## Mean nearest-neighbour distance and net spin moment per atom of crystals that contain gadolinium

VASP was used with PBE to calculate mean nearest-neighbour distance and net spin moment per atom. The calculations cover 12 crystals that contain gadolinium. The table below gives the results. The chemical formula alone gives the mean atomic mass. It is listed for reference, not as a calculated result.

<table>
<tr><th>crystal</th><th>mean nearest-neighbour distance (Å)</th><th>net moment per atom (μB)</th><th>mean atomic mass (u)</th></tr>
<tr><td>GdInPb (P6_3/mmc)</td><td>3.22</td><td>2.379</td><td>160</td></tr>
<tr><td>GdInAu (P-62m)</td><td>2.97</td><td>2.379</td><td>156</td></tr>
<tr><td>Gd3SnC (Pm-3m)</td><td>2.68</td><td>4.294</td><td>120</td></tr>
<tr><td>GdY2SbC (P4/mmm)</td><td>2.65</td><td>1.423</td><td>94</td></tr>
<tr><td>GdGa2Cu (Cmmm)</td><td>2.61</td><td>1.789</td><td>90</td></tr>
<tr><td>GdSeS (P4/nmm)</td><td>2.83</td><td>2.305</td><td>89</td></tr>
<tr><td>LaGdSeO2 (P3m1)</td><td>2.49</td><td>1.400</td><td>81</td></tr>
<tr><td>LaGd3S6 (P3m1)</td><td>2.79</td><td>2.100</td><td>80</td></tr>
<tr><td>GdYP2 (R-3m)</td><td>2.85</td><td>1.744</td><td>77</td></tr>
<tr><td>GdInO3 (C2/m)</td><td>2.17</td><td>1.400</td><td>64</td></tr>
<tr><td>Gd2Sn2O7 (Fd-3m)</td><td>2.14</td><td>1.273</td><td>60</td></tr>
<tr><td>GdYO3 (P3m1)</td><td>2.30</td><td>1.400</td><td>59</td></tr>
</table>

For GdInPb, the mean nearest-neighbour distance is 3.22 Å. No other crystal in the table reaches this value. At the other end, Gd2Sn2O7 has the smallest mean nearest-neighbour distance, 2.14 Å. In this table, a larger net spin moment per atom tends to go with a larger mean nearest-neighbour distance. The tendency has exceptions. Gd3SnC and GdYP2 are an example of an exception. Although the net spin moment per atom of Gd3SnC is larger, at 4.294 μB against 1.744 μB, its mean nearest-neighbour distance is smaller, at 2.68 Å against 2.85 Å.